Crystals that contain carbon and their density of states near the Fermi level and Fermi velocity

Calculated values of density of states near the Fermi level and Fermi velocity are reported here for 7 crystals that contain carbon. They were obtained with Quantum ESPRESSO 7.5 at the RPBE level. The crystal structures had previously been relaxed with PBEsol. The mean atomic mass listed in the table is not a calculated quantity but follows directly from the chemical formula.

| crystal | DOS within 0.2 eV of the Fermi level (states/eV per atom) | mean Fermi velocity (×10⁵ m/s) | mean atomic mass (u) |
|---|---|---|---|
| NbVC2 (P-6m2) | 0.7 | 3.0 | 41.97 |
| VMoC2 (R-3m) | 0.6 | 5.1 | 42.73 |
| LaC2 (I4/mmm) | 0.3 | 7.0 | 54.31 |
| TaVCN (P-6m2) | 0.5 | 4.5 | 64.48 |
| TaVCO (P-6m2) | 0.7 | 3.1 | 64.98 |
| TaVPC (P-6m2) | 0.6 | 3.6 | 68.72 |
| TaMoC2 (R-3m) | 0.4 | 5.8 | 75.23 |

Across the table, the Fermi velocity is highest for LaC2 (7.0 ×10⁵ m/s) and lowest for NbVC2 (3.0 ×10⁵ m/s). As a rule, though not in every case, the density of states near the Fermi level is lower for crystals whose Fermi velocity is higher. VMoC2 and TaVCN depart from this trend: VMoC2 has the higher Fermi velocity (5.1 ×10⁵ m/s against 4.5 ×10⁵ m/s), yet its density of states near the Fermi level is higher (0.6 states/eV per atom against 0.5 states/eV per atom).